Below are 14 films that contain nitrogen with their surface energy, density of states near the Fermi level and work function, calculated with PBEsol using GPAW 26.7.0.

```
crystal,crystal structure,film,surface energy (J/m²),DOS within 0.2 eV of the Fermi level (states/eV per atom),work function (eV)
Zr2Ti2NbN5(010),Immm,8.8 Å,1.49,0.398,2.636
HfTiNbN3(110),I4mm,8.7 Å,1.49,0.416,2.738
HfVN2(11-20),P-6m2,3.6 Å,1.69,0.586,2.770
Hf2CN(010),Pmmn,6.8 Å,1.83,0.210,2.901
Hf2W2N5(010),C2/m,8.5 Å,1.46,0.258,3.115
Hf3C2N(110),I4/mmm,6.9 Å,1.86,0.216,3.250
HfTiN(100),Pmn2_1,6.2 Å,2.70,0.986,3.260
Ti2N(110),I4_1/amd,5.8 Å,2.99,0.994,3.331
TaNbN(11-20),P3m1,4.6 Å,2.92,0.769,3.603
TiTaCN(11-20),R3m,6.1 Å,3.30,0.428,3.891
Nb2CN(11-20),P3m1,8.1 Å,1.73,0.544,3.896
NbVN2(11-20),P-6m2,8.6 Å,2.81,0.568,4.003
TaN(10-11),P-62m,9.7 Å,2.73,0.359,4.106
VWN2(100),Imm2,7.0 Å,2.99,0.526,4.545
```

As a rule, a higher surface energy comes with a larger work function here, with some exceptions. Ti2N(110) and TaN(10-11) are an exception. Ti2N(110) has a higher surface energy than TaN(10-11) (2.99 J/m² and 2.73 J/m²), but a smaller work function (3.331 eV and 4.106 eV). HfTiN(100) and TaN(10-11) are almost level in surface energy, at 2.70 J/m² and 2.73 J/m². In work function they are well apart, at 3.260 eV and 4.106 eV.